**Young's modulus, maximum zone-centre phonon frequency without LO shift and Poisson's ratio across crystals of space group Cmm2**

Young's modulus, maximum zone-centre phonon frequency without LO shift and Poisson's ratio, calculated with PBEsol in VASP, for 7 crystals of space group Cmm2. Values are below.

| crystal | Young's modulus (GPa) | max. phonon at Γ, no LO shift (cm⁻¹) | Poisson's ratio |
|---|---|---|---|
| Hf2GeSnO8 | 271 | 788.74 | 0.2914 |
| Si2GeSnO8 | 367 | 864.58 | 0.2515 |
| TaNbW2O8 | 315 | 768.54 | 0.3089 |
| TaNbW2 | 251 | 217.50 | 0.3358 |
| Zr2GeSnO8 | 254 | 766.74 | 0.2959 |
| MgCd3Se2S2 | 44 | 326.84 | 0.3676 |
| TaW2Mo | 334 | 236.11 | 0.3039 |

As maximum zone-centre phonon frequency without LO shift goes up, Poisson's ratio mostly goes down. A few rows do not fit. TaNbW2O8 and Zr2GeSnO8 go against this. Maximum zone-centre phonon frequency without LO shift: 768.54 cm⁻¹ for TaNbW2O8, 766.74 cm⁻¹ for Zr2GeSnO8. Poisson's ratio: 0.3089 for TaNbW2O8, 0.2959 for Zr2GeSnO8. So TaNbW2O8 has the higher maximum zone-centre phonon frequency without LO shift but the higher Poisson's ratio.